The following table contains density and mean nearest-neighbour distance for 10 crystals of space group F-43m. The values were calculated with UPET at the PET-OMat-S level. The column of mean atomic masses is taken from the formulas and does not stem from the calculations.

| crystal | mean atomic mass (u) | density (g/cm³) | mean nearest-neighbour distance (Å) |
|---|---|---|---|
| BeWO4 | 43 | 3.43 | 1.66 |
| BaSrNiWO6 | 56 | 7.02 | 2.15 |
| FeCoNi2 | 58 | 8.64 | 2.44 |
| AlCo4Mo | 60 | 8.42 | 2.45 |
| CoNi2Pd | 71 | 9.62 | 2.51 |
| Li2GaRh | 47 | 5.74 | 2.60 |
| TbYNi4 | 80 | 8.72 | 2.68 |
| Li2AuSb | 83 | 7.65 | 2.86 |
| BaNbPt4 | 168 | 14.29 | 2.89 |
| Mg2AuGe | 80 | 6.97 | 2.91 |

The density is mostly higher where the mean atomic mass is higher. An exception is formed by Mg2AuGe and FeCoNi2: the mean atomic mass of Mg2AuGe (80 u) is higher than that of FeCoNi2 (58 u), yet its density (6.97 g/cm³) is lower than that of FeCoNi2 (8.64 g/cm³). Heavier atoms are found in Mg2AuGe than in FeCoNi2, yet Mg2AuGe has the lower density. The reason lies in the volume per atom, which is 18.94 Å³ for Mg2AuGe and 11.15 Å³ for FeCoNi2. As density equals mean atomic mass over volume per atom, the larger volume of Mg2AuGe decides the comparison. Among the crystals listed, BaNbPt4 has the highest density, at 14.29 g/cm³, and BeWO4 the lowest, at 3.43 g/cm³.